All entries are calculated values: the formation energy and mean nearest-neighbour distance of 10 crystals that contain zirconium, computed with RPBE using VASP.

| crystal | structure | formation energy (eV/atom) | mean nearest-neighbour distance (Å) |
|---|---|---|---|
| ZrHfSi2O8 | I-4m2 | −2.9856 | 1.73 |
| ZrHfPb2O6 | R3m | −2.3934 | 2.14 |
| ZrHfSn2O6 | P4/mmm | −2.2303 | 2.26 |
| ZrHf2TaN4 | I-4m2 | −1.3447 | 2.26 |
| ZrN | NiAs type | −1.2403 | 2.35 |
| ZrTi3Si4 | Pm | −0.7627 | 2.53 |
| Zr6NiTe2 | P-62m | −0.5648 | 2.85 |
| ZrGe | NiAs type | −0.5612 | 2.81 |
| ZrTiSi2 | Pmmn | −0.5330 | 2.64 |
| Zr6FeTe2 | P-62m | −0.5066 | 2.83 |

Among these crystals, Zr6FeTe2 has the highest formation energy (−0.5066 eV/atom) and ZrHfSi2O8 the lowest formation energy (−2.9856 eV/atom). A larger mean nearest-neighbour distance is, for most entries, accompanied by a higher formation energy. Compared with ZrTiSi2, Zr6NiTe2 combines a larger mean nearest-neighbour distance (2.85 Å versus 2.64 Å) with a lower formation energy (−0.5648 eV/atom versus −0.5330 eV/atom), contrary to the tendency stated above.